## Crystals that contain barium: linear thermal expansion coefficient at 300 K, heat capacity at 300 K, elastic constant C12 and shear modulus

The data set covers 8 crystals that contain barium. For each of them it gives the linear thermal expansion coefficient at 300 K, heat capacity at 300 K, elastic constant C12 and shear modulus, calculated with PET-OMAD-S using UPET 0.3.1.

```
crystal	linear thermal expansion at 300 K (×10⁻⁶/K)	isobaric heat capacity at 300 K (J/(K·mol of atoms))	C12 (GPa)	shear modulus (GPa)
Ba2RuH6 (Fm-3m)	16.8	13	25.51	20.00
BaSe3 (P-42_1m)	24.0	25	34.26	21.84
BaF2 (fluorite)	20.8	24	49.36	22.16
BaPd2 (cubic Laves)	14.4	25	67.08	29.09
BaSi2 (CdI2 type)	10.3	23	36.07	33.72
BaFe2As2 (I4/mmm)	16.2	24	31.28	39.97
BaRh2P2 (I4/mmm)	8.4	23	75.62	49.54
Ba2ZnTeO6 (Fm-3m)	13.8	22	98.21	62.94
```

On the whole, shear modulus and linear thermal expansion coefficient at 300 K move in opposite directions: where the shear modulus is higher, the linear thermal expansion coefficient at 300 K tends to be smaller. For BaSe3 and Ba2RuH6 the tendency is reversed: shear modulus 21.84 GPa against 20.00 GPa, linear thermal expansion coefficient at 300 K 24.0 ×10⁻⁶/K against 16.8 ×10⁻⁶/K, so BaSe3 has the higher shear modulus but the larger linear thermal expansion coefficient at 300 K.